Calculated minimum direct gap, density and volume per atom for crystals that contain magnesium

This table lists the minimum direct gap, density and volume per atom of 16 crystals that contain magnesium, as calculated with PBE in VASP 6.6.1. The column for mean atomic mass is derived from the formula alone.

```
crystal	structure	mean atomic mass (u)	minimum direct gap (eV)	density (g/cm³)	volume per atom (Å³)
MgZn5Se6	Cm	69	1.3	4.718	24.20
CaMgF4	Cmc2_1	23	6.7	3.004	12.93
MgF2	Pa-3	21	6.7	3.309	10.42
MgZnHgTe3	P3m1	112	0.4	5.551	33.56
Mg2HgSe2S	Imm2	73	1.1	4.535	26.81
MgTi2O5	Cmcm	25	2.8	3.565	11.65
Mg2Pb4SeS5	P3m1	93	1.7	4.865	31.76
Mg3ZnO4	P4/mmm	25	3.3	4.308	9.75
MgSc4ZnO8	F-43m	28	3.5	3.850	12.25
Mg2Cd2HgSe5	P3m1	87	0.3	5.000	28.86
BaNa2MgP2O8	P-3	28	5.3	3.764	12.53
MgZnO2	I4_1/amd	30	2.8	5.103	9.90
MgBe2Pb2S5	C2/m	62	1.1	4.160	24.63
Ba2MgB6O12	R-3	26	5.5	3.663	12.00
Mg2SiSnP4	C2	40	1.6	2.850	23.26
MgZnGe4O10	Amm2	34	1.8	5.042	11.12
```

Minimum direct gap averages 0.6 eV among the 3 crystals that contain mercury and 3.4 eV among the others. Minimum direct gap and mean atomic mass tend to move in opposite directions here: a higher mean atomic mass mostly comes with a smaller minimum direct gap. Not every pair follows this. For Mg2Pb4SeS5, the mean atomic mass is higher than for MgBe2Pb2S5 (93 u against 62 u), but the minimum direct gap is larger (1.7 eV against 1.1 eV).

As with all such calculations, the results say nothing about whether every crystal here can be made, and some are only on paper.